**Ionisation energy and electron affinity for a set of films with (11-20) faces**

Below are 14 films with (11-20) faces with their ionisation energy and electron affinity. Each value was calculated in VASP 6.6.1 with SCAN. The structures used here come from an earlier relaxation with PBE.

```
crystal          crystal structure                   film  ionisation energy (eV)  electron affinity (eV)
Mg3Bi2(11-20)                P-3m1                  9.4 Å                    4.26                     4.1
CdHgTeSe(11-20)                R3m                  4.6 Å                    5.57                     3.8
KBrO3(11-20)                   R3m                 12.1 Å                    6.89                     2.3
GaInAsP(11-20)                 R3m                  8.3 Å                    5.30                     3.9
CsKBr2(11-20)                 R-3m                  5.0 Å                    5.95                     1.1
Al4GaP5(11-20)                 R3m                  7.8 Å                    5.97                     4.3
Al2InAs3(11-20)               P3m1                  8.3 Å                    5.45                     4.0
Ge(11-20)                 P6_3/mmc        4.1 Å, H-capped                    5.58                     2.7
Mg4TeSe3(11-20)                R3m                  6.5 Å                    5.92                     3.1
KBiO3(11-20)                  R-3c                  6.0 Å                    6.00                     5.6
MgZnSeS(11-20)                P3m1                  8.1 Å                    6.40                     3.3
LaLu2YO6(11-20)                  –  8 Å, Y at the surface                    4.67                     1.5
ScGaN2(11-20)                 P3m1                 10.2 Å                    4.53                     2.4
Sc3AlN4(11-20)                R-3m                  4.7 Å                    3.52                     3.3
```

Knowing the ionisation energy of a crystal here does not help predict its electron affinity. Of the crystals listed, 3 contain potassium. On average their ionisation energy is 6.28 eV. The other crystals average 5.20 eV. The ionisation energy is almost equal for Mg4TeSe3(11-20) and KBiO3(11-20), at 5.92 eV and 6.00 eV. The electron affinity is not: 3.1 eV for Mg4TeSe3(11-20), 5.6 eV for KBiO3(11-20).